The table holds calculated band gap and formation energy for 15 crystals that contain strontium. The method was RPBE, and the program was SIESTA. With RPBE, calculated band gaps usually come out smaller than measured ones.

| crystal | structure | band gap (eV) | formation energy (eV/atom) |
|---|---|---|---|
| BaSrZr2O6 | Amm2 | 3.15 | −3.312 |
| Sr3ZrHfTiO9 | Amm2 | 2.49 | −3.208 |
| BaSrHfTiO6 | F-43m | 2.37 | −3.188 |
| Sr3ZrTi2O9 | Cmmm | 2.05 | −3.143 |
| SrTi2PbO6 | P4/mmm | 1.81 | −2.670 |
| Sr2TiSnO6 | P4/mmm | 1.78 | −2.623 |
| Sr2ZrTiO6 | P4/mmm | 1.76 | −3.222 |
| SrN2 | I4/mmm | 0.00 | −0.562 |
| BaSrGa8 | C2/m | 0.00 | −0.457 |
| Sr2LaIn | Heusler | 0.00 | −0.047 |
| SrLa2In | Heusler | 0.00 | −0.151 |
| Sr2TiNbO6 | P4/mmm | 0.00 | −3.045 |
| SrAl2Ga2 | P-3m1 | 0.00 | −0.214 |
| Sr3In | Fm-3m | 0.00 | −0.247 |
| SrAl2Si2 | P-3m1 | 0.00 | −0.331 |

Sr2LaIn has the highest formation energy in the table, −0.047 eV/atom. The lowest formation energy belongs to BaSrZr2O6, with −3.312 eV/atom. Sort the crystals by band gap. The formation energy then mostly falls. So a larger band gap tends to mean a lower formation energy. Not every pair follows the trend. Take Sr3ZrTi2O9 and Sr2ZrTiO6, with a band gap of 2.05 eV and 1.76 eV. The formation energy values are −3.143 eV/atom and −3.222 eV/atom. So the formation energy of Sr3ZrTi2O9 is higher, against the trend. Take the 8 crystals that contain oxygen. Their formation energy is −3.051 eV/atom on average. The remaining crystals average −0.287 eV/atom.